### Crystals with the half-Heusler structure that contain antimony: density, maximum atomic spin moment and lattice parameter a

Here are 12 crystals with the half-Heusler structure that contain antimony with their density, maximum atomic spin moment and lattice parameter a, all calculated with r2SCAN in the unnamed plane-wave code.

```
crystal,density (g/cm³),max. spin moment of an atom (μB),a (Å)
FeNiSb,7.87,3.3,5.843
MnNiSb,7.65,3.9,5.889
MnCuSb,7.06,4.2,6.091
MnRhSb,8.18,4.0,6.101
MnPdSb,7.87,4.2,6.206
MnPtSb,10.30,4.1,6.213
ErNiSb,9.35,2.9,6.275
DyNiSb,9.00,4.9,6.325
HoNiSb,9.03,3.7,6.333
TbNiSb,8.85,6.0,6.340
GdNiSb,8.66,7.0,6.375
GdPtSb,10.81,7.0,6.629
```

I see a tendency for the lattice parameter a to be larger in crystals whose density is higher. Against this tendency, MnPtSb has a higher density than GdNiSb (10.30 g/cm³ against 8.66 g/cm³) and yet a smaller lattice parameter a (6.213 Å against 6.375 Å).